### Crystals of space group C2: band gap, volume per atom and density

The band gap, volume per atom and density below were calculated for 10 crystals of space group C2 with r2SCAN, using VASP 6.6.1.

```
crystal         band gap (eV)  volume per atom (Å³)  density (g/cm³)
ZrGeSn2Se4S4              1.7                 30.00            3.899
Mg2Hg2GePb3As8            0.0                 28.48            6.354
Zr3HfSe4S4                0.5                 25.30            4.902
Al8Ga2SbAs5P4             1.5                 22.43            3.611
Ga2Cu2TeS3                1.0                 20.57            4.947
AlGaCu2Se2O2              0.0                 16.05            5.349
K2TaNbO6                  4.2                 15.85            4.695
ZrTi2NbSi6Ge2             0.0                 15.22            5.397
RhRu                      0.0                 13.64           12.415
Zr3Hf2VN6                 0.0                 11.41            9.285
```

Of all entries, RhRu has the highest density (12.415 g/cm³) and Al8Ga2SbAs5P4 the lowest (3.611 g/cm³). By and large, the crystals with the larger band gap are those with the lower density. K2TaNbO6 and Al8Ga2SbAs5P4 break the pattern. The band gap of K2TaNbO6 is larger (4.2 eV against 1.5 eV), but its density is higher (4.695 g/cm³ against 3.611 g/cm³).